### Crystals that contain germanium: calculated bulk modulus, shear modulus and maximum zone-centre phonon frequency without LO shift

Calculations with PET-OMat-S in UPET were carried out for 8 crystals that contain germanium, and the resulting bulk modulus, shear modulus and maximum zone-centre phonon frequency without LO shift are collected below.

```
crystal            bulk modulus (GPa)  shear modulus (GPa)  max. phonon at Γ, no LO shift (cm⁻¹)
Ir2SiGe (P2_1)                  210.2                66.74                                 307.0
TiVSi2Ge2 (F222)                140.3               103.21                                 410.0
Si4Ge7Sn3 (R3m)                  56.4                36.00                                 373.5
Pd8Si5Ge3 (Cm)                  134.0                46.37                                 346.7
Zr4Si3Ge (P2/m)                 103.0                30.37                                 355.0
Cr4AlGeC2 (P-6m2)               172.7                96.22                                 651.9
Ca2CuGe (Amm2)                   41.0                19.79                                 224.1
Si3Ge3SnC (Amm2)                 67.5                24.21                                 603.5
```

The highest bulk modulus in the table is found for Ir2SiGe (210.2 GPa), the lowest for Ca2CuGe (41.0 GPa). On the whole, the bulk modulus is higher where the shear modulus is higher, although the tendency is not strict. One departure from this is found for TiVSi2Ge2 compared with Ir2SiGe. The shear modulus is higher for TiVSi2Ge2 (103.21 GPa against 66.74 GPa), but the bulk modulus is lower (140.3 GPa against 210.2 GPa).